The table lists densities of states near the Fermi level for 8 crystals of three elements, calculated with WC in SIESTA. Before the calculations, each structure was relaxed using PBEsol. The mean atomic mass is derived from the composition alone, not from the calculations.

```
crystal    structure  DOS within 0.2 eV of the Fermi level (states/eV per atom)  mean atomic mass (u)
NiAuO2         P-4m2                                                       0.68                    72
Lu2Sc2Si3      P-6m2                                                       0.72                    75
RuSbO3           R3c                                                       0.46                    54
Zr5CN4          C2/m                                                       0.30                    52
Ti2TaMo3        Cmmm                                                       1.08                    94
CoNiGe      P6_3/mmc                                                       0.82                    63
ZrMoN2         P-3m1                                                       0.31                    54
Ni2SiGe       Pmc2_1                                                       0.28                    55
```

Where the density of states near the Fermi level is higher, the mean atomic mass is usually higher too. Counterexample: RuSbO3, density of states near the Fermi level 0.46 states/eV per atom, mean atomic mass 54 u, against Ni2SiGe, density of states near the Fermi level 0.28 states/eV per atom, mean atomic mass 55 u. The density of states near the Fermi level is higher for RuSbO3, the mean atomic mass lower.